Computed density of states near the Fermi level, work function and maximum atomic spin moment for films with (110) faces

For this sheet I ran RPBE calculations in GPAW on 13 films with (110) faces. The table gives the resulting density of states near the Fermi level, work function and maximum atomic spin moment. All structures were first relaxed with PBEsol, and I used them as they were.

```json
[
  {"crystal": "Ti2In3N5(110)", "crystal structure": "–", "film": "8 Å, Ti at the surface", "DOS within 0.2 eV of the Fermi level (states/eV per atom)": 0.461, "work function (eV)": 3.3, "max. spin moment of an atom (μB)": 0.412},
  {"crystal": "Mn2FeCuPd2Si2(110)", "crystal structure": "–", "film": "8 Å, Cu at the surface", "DOS within 0.2 eV of the Fermi level (states/eV per atom)": 0.487, "work function (eV)": 4.5, "max. spin moment of an atom (μB)": 3.856},
  {"crystal": "BaMnAu2(110)", "crystal structure": "P4/mmm", "film": "4.9 Å", "DOS within 0.2 eV of the Fermi level (states/eV per atom)": 0.507, "work function (eV)": 2.5, "max. spin moment of an atom (μB)": 4.117},
  {"crystal": "Co3Cu2Si4(110)", "crystal structure": "–", "film": "11 Å, Cu at the surface", "DOS within 0.2 eV of the Fermi level (states/eV per atom)": 0.562, "work function (eV)": 4.4, "max. spin moment of an atom (μB)": 0.360},
  {"crystal": "VPtSi(110)", "crystal structure": "–", "film": "8 Å, Si at the surface", "DOS within 0.2 eV of the Fermi level (states/eV per atom)": 0.704, "work function (eV)": 4.4, "max. spin moment of an atom (μB)": 1.700},
  {"crystal": "ScTaFeRu(110)", "crystal structure": "P4mm", "film": "8.7 Å", "DOS within 0.2 eV of the Fermi level (states/eV per atom)": 0.797, "work function (eV)": 4.2, "max. spin moment of an atom (μB)": 0.910},
  {"crystal": "AlFeCo2(110)", "crystal structure": "–", "film": "8 Å, Fe at the surface", "DOS within 0.2 eV of the Fermi level (states/eV per atom)": 0.846, "work function (eV)": 4.8, "max. spin moment of an atom (μB)": 2.801},
  {"crystal": "FePd(110)", "crystal structure": "P4/mmm", "film": "9.4 Å", "DOS within 0.2 eV of the Fermi level (states/eV per atom)": 0.858, "work function (eV)": 4.4, "max. spin moment of an atom (μB)": 3.082},
  {"crystal": "Fe3Sn(110)", "crystal structure": "Fm-3m", "film": "6.3 Å", "DOS within 0.2 eV of the Fermi level (states/eV per atom)": 0.931, "work function (eV)": 4.2, "max. spin moment of an atom (μB)": 2.508},
  {"crystal": "TiAu(110)", "crystal structure": "Pmma", "film": "3.6 Å", "DOS within 0.2 eV of the Fermi level (states/eV per atom)": 1.000, "work function (eV)": 3.7, "max. spin moment of an atom (μB)": 1.018},
  {"crystal": "FeCu(110)", "crystal structure": "P4/mmm", "film": "5.2 Å", "DOS within 0.2 eV of the Fermi level (states/eV per atom)": 1.007, "work function (eV)": 4.3, "max. spin moment of an atom (μB)": 2.862},
  {"crystal": "Ti2W3(110)", "crystal structure": "–", "film": "11 Å, Ti at the surface", "DOS within 0.2 eV of the Fermi level (states/eV per atom)": 1.097, "work function (eV)": 4.3, "max. spin moment of an atom (μB)": 0.239},
  {"crystal": "ZnCo2Sn(110)", "crystal structure": "P4/mmm", "film": "4.3 Å", "DOS within 0.2 eV of the Fermi level (states/eV per atom)": 1.255, "work function (eV)": 4.3, "max. spin moment of an atom (μB)": 1.363}
]
```

The maximum atomic spin moment is largest for BaMnAu2(110), with 4.117 μB, and smallest for Ti2W3(110), with 0.239 μB. The maximum atomic spin moment and the work function do not appear to be related in any clear way here. Split into two groups, the table gives a mean maximum atomic spin moment of 0.556 μB for the 3 crystals that contain titanium and 2.356 μB for all others.